The table below lists the volume per atom and shear modulus of 10 crystals of space group P4/mmm, calculated with PET-OMat-S in UPET. Whether each of these crystals can be made is not something this type of calculation can establish, and some exist only on paper.

| crystal | volume per atom (Å³) | shear modulus (GPa) |
|---|---|---|
| Fe2Ni2Pt5Si | 13.8 | 57 |
| Fe6PtGe | 12.5 | 45 |
| Y2ZnPdSn4 | 23.0 | 23 |
| Co2IrRu | 12.4 | 142 |
| TaVP2 | 15.6 | 58 |
| Y2CoAg | 21.5 | 32 |
| Ga3Ni9C | 11.2 | 72 |
| CaMgSn2 | 25.9 | 18 |
| RbPbI2Br | 48.7 | 7 |
| CaZnSn2 | 24.7 | 19 |

- Crystals with a higher shear modulus generally have a smaller volume per atom, although the trend is not without exceptions.
- TaVP2 and Fe6PtGe go against this tendency. TaVP2 has the higher shear modulus (58 GPa against 45 GPa), yet its volume per atom is larger (15.6 Å³ against 12.5 Å³).
- The volume per atom ranges from 11.2 Å³ for Ga3Ni9C to 48.7 Å³ for RbPbI2Br.